## Crystals of two elements: static permittivity and maximum zone-centre phonon frequency without LO shift

Calculated static permittivity and maximum zone-centre phonon frequency without LO shift are given for 12 crystals of two elements, using r2SCAN+D4 as implemented in the unnamed plane-wave code.

```
crystal,structure,static relative permittivity,"max. phonon at Γ, no LO shift (cm⁻¹)"
SiO2,Pa-3,14.10,838.1
MgO,wurtzite,5.72,542.4
CaO,rock salt,13.83,287.4
Li2O,antifluorite,6.88,551.0
AlN,P6_3/mmc,18.57,711.0
GaS,Pnnm,10.12,404.1
AlSe,Pnnm,8.64,445.6
BiO2,C2/c,26.41,661.4
In2Te5,I4/m,21.21,193.7
BN,wurtzite,6.83,1149.2
CaF2,fluorite,7.12,331.1
GaP,R-3m,12.05,472.1
```

We see no systematic dependence of static permittivity on maximum zone-centre phonon frequency without LO shift here. The highest static permittivity in the table belongs to BiO2 (26.41), the lowest to MgO (5.72).